The table below collects the calculated effective electron mass and minimum direct gap of 6 sheets that contain selenium, obtained with PBE in GPAW. All structures had first been relaxed with rev-vdW-DF2.

| crystal | form | electron mass (mₑ) | minimum direct gap (eV) |
|---|---|---|---|
| Ge2Sn2Se3S | single layer | 0.21 | 1.179 |
| Ge2SeS | single layer | 0.28 | 1.380 |
| ScGe2SbSe5 | single layer | 0.36 | 0.770 |
| GeSnSeS | single layer | 0.54 | 1.518 |
| MoSe2 | 4 layers | 0.62 | 1.424 |
| B2SeC | 2 layers | 1.15 | 2.924 |

The effective electron mass ranges from 0.21 mₑ for Ge2Sn2Se3S to 1.15 mₑ for B2SeC. A larger minimum direct gap is, for the most part, accompanied by a larger effective electron mass. One exception is Ge2Sn2Se3S: its minimum direct gap is larger than that of ScGe2SbSe5 (1.179 eV against 0.770 eV), yet its effective electron mass, 0.21 mₑ, is smaller than that of ScGe2SbSe5, 0.36 mₑ. The 3 crystals that contain sulfur have a mean effective electron mass of 0.34 mₑ, the others one of 0.71 mₑ.